Minimum direct gap, mean nearest-neighbour distance and density for crystals that contain hafnium

The table below gives calculated minimum direct gap, mean nearest-neighbour distance and density for 15 crystals that contain hafnium, obtained with PW91 as implemented in SIESTA 5.4.2.

| crystal | structure | minimum direct gap (eV) | mean nearest-neighbour distance (Å) | density (g/cm³) |
|---|---|---|---|---|
| HfSnO4 | P2_1/c | 2.0 | 2.098 | 7.749 |
| BaHfAl2O6 | P4/mmm | 2.5 | 2.016 | 7.191 |
| HfO2 | Pca2_1 | 4.5 | 2.073 | 10.263 |
| HfPbO3 | cubic perovskite | 2.5 | 2.250 | 10.036 |
| HfSnO4 | I4_1/a | 2.7 | 2.050 | 8.513 |
| Ba2HfTiO6 | P4/mmm | 2.0 | 2.191 | 7.107 |
| HfSnO4 | P-4m2 | 1.6 | 2.070 | 8.471 |
| Sr2ZrHfO6 | I4/m | 3.8 | 2.201 | 6.365 |
| HfTi3O8 | Cm | 2.9 | 1.882 | 4.855 |
| HfO2 | P2_1/c | 4.0 | 2.082 | 9.910 |
| Sr2HfTiO6 | I4/m | 2.7 | 2.124 | 6.309 |
| ZrHfO4 | Pc | 4.1 | 2.074 | 8.039 |
| BaCaHf2O6 | I-42m | 4.0 | 2.204 | 7.483 |
| Sr2HfSnO6 | P4/mmm | 2.4 | 2.233 | 6.667 |
| ZrHf2TiO8 | P-42m | 3.3 | 2.008 | 7.838 |

HfPbO3 has the largest mean nearest-neighbour distance of all entries, at 2.250 Å. At the other end is HfTi3O8, with 1.882 Å. There is no discernible trend connecting mean nearest-neighbour distance with minimum direct gap in this set. Ba2HfTiO6 (2.191 Å) and BaCaHf2O6 (2.204 Å) are almost matched in mean nearest-neighbour distance, yet their minimum direct gap differs noticeably, at 2.0 eV and 4.0 eV respectively.